### Calculated change in volume per atom and distance to the site's neighbours for point defects in crystals that contain gold

This table holds calculated change in volume per atom and distance to the site's neighbours for 9 point defects in crystals that contain gold. The method is PET-OMAD-S, and the program is UPET.

| crystal | crystal structure | defect | change in volume (%) | mean distance to neighbours (Å) |
|---|---|---|---|---|
| KAu4Sn2 | I4/mcm | Na-doped, cell of 28 atoms | -1.0 | 3.31 |
| LiAuSn | P6_3/mmc | 25% Cd | 3.8 | 3.08 |
| Au5Sn | R32 | 2.5% Ga | 0.2 | 2.93 |
| Au | fcc | 12.5% In | 2.8 | 2.91 |
| CuAgAu3Sn3 | Pm | 16.7% Cd | 1.5 | 2.84 |
| CuAuSn2 | P312 | 16.7% Ag | 1.6 | 2.83 |
| CuAu5Sn6 | P-3m1 | 6.67% Pd | -0.9 | 2.77 |
| AuSb2 | Pa-3 | 12.5% Zn | -0.4 | 2.75 |
| AuPO4 | C2/c | 6.25% Se | 7.1 | 2.19 |

The change in volume per atom ranges from -1.0 % for Na-doped KAu4Sn2 up to 7.1 % for AuPO4 with 6.25% Se. Sorting by change in volume per atom does not bring the distance to the site's neighbours into any clear order. The 6 crystals that contain tin have a mean change in volume per atom of 0.9 %. The others average 3.2 %.